We calculated the minimum optical phonon frequency, mean nearest-neighbour distance and elastic constant C12 of 11 crystals of space group P3m1 that contain carbon. The method was SevenNet-l3i5. The calculations ran in SevenNet 0.13.0.

| crystal | min. optical phonon at Γ (cm⁻¹) | mean nearest-neighbour distance (Å) | C12 (GPa) |
|---|---|---|---|
| TaCr2MoCN3 | 37 | 2.11 | 193 |
| TiSi2SnC2 | 44 | 2.01 | 117 |
| Hf3Al2W3C4 | 25 | 2.31 | 138 |
| TiNb2CN2 | 103 | 2.18 | 169 |
| Si5GeSnC5 | 67 | 1.95 | 98 |
| ZrSiC2 | 17 | 2.00 | 91 |
| VSi2C3 | 40 | 1.88 | 150 |
| PtSi5SnC5 | 54 | 1.94 | 128 |
| HfSiSnC | 62 | 2.11 | 89 |
| WSiC2 | 42 | 1.91 | 207 |
| Si5SnC6 | 88 | 1.91 | 158 |

There is no clear link between the mean nearest-neighbour distance and the elastic constant C12 in this set. No crystal in the table has an elastic constant C12 above that of WSiC2, which is 207 GPa. No crystal has one below that of HfSiSnC, which is 89 GPa. Split the table into two groups. The 5 crystals that contain tin have a mean elastic constant C12 of 118 GPa. The rest have a mean of 158 GPa.

These calculations do not settle whether each crystal can be made. Several may exist only on paper.